## Calculated band gaps of crystals that contain bromine

The table lists the band gaps of 7 crystals that contain bromine, calculated with optB86b-vdW in VASP. The calculations rest on structures relaxed earlier with PBE. The mean atomic mass is not a calculated result but follows directly from the chemical formula.

```
crystal     structure  mean atomic mass (u)  band gap (eV)
ZrBrCl         P4/nmm                    69          0.000
Rb2Sn2H5Br     P4/mmm                    49          0.000
TiBrCl         P4/nmm                    54          0.805
K2ReBr6         Fm-3m                    83          0.807
Cs2LiInBr6      Fm-3m                    87          1.528
SnBrCl         P4/nmm                    78          2.386
Pb2BrClF2        P4mm                    95          2.965
```

Ordered by mean atomic mass, the crystals fall roughly into the same order of band gap. ZrBrCl is an exception: its mean atomic mass is higher than that of TiBrCl (69 u against 54 u), yet its band gap is smaller (0.000 eV against 0.805 eV).